### Crystals that contain germanium and their calculated formation energy, volume per atom and density of states near the Fermi level

The table below gives the formation energy, volume per atom and density of states near the Fermi level of 8 crystals that contain germanium. I calculated all values with PBEsol in the unnamed code.

| crystal | structure | formation energy (eV/atom) | volume per atom (Å³) | DOS within 0.2 eV of the Fermi level (states/eV per atom) |
|---|---|---|---|---|
| GeSnPb3 | Cm | 0.267 | 36.094 | 0.232 |
| Si2GeSn2 | Imm2 | 0.124 | 25.897 | 0.085 |
| AuGe4 | Ccce | 0.090 | 18.667 | 0.381 |
| Ni2Si2Ge | I4/mmm | -0.172 | 13.717 | 0.468 |
| Ti3WSi2Ge2 | Pm | -0.414 | 15.036 | 0.523 |
| BaCuGe3 | I4mm | -0.419 | 20.477 | 0.210 |
| GaRh3Ge2 | P6/mmm | -0.481 | 16.329 | 0.402 |
| ThGe2 | Cmmm | -0.669 | 22.708 | 0.388 |

Among these crystals, the density of states near the Fermi level reaches its maximum of 0.523 states/eV per atom for Ti3WSi2Ge2 and its minimum of 0.085 states/eV per atom for Si2GeSn2. The table shows a general trend of lower densities of states near the Fermi level in crystals with larger volumes per atom. Compared with Si2GeSn2, GeSnPb3 has a larger volume per atom, 36.094 Å³ against 25.897 Å³. Its density of states near the Fermi level, however, is higher: 0.232 states/eV per atom for GeSnPb3 and 0.085 states/eV per atom for Si2GeSn2.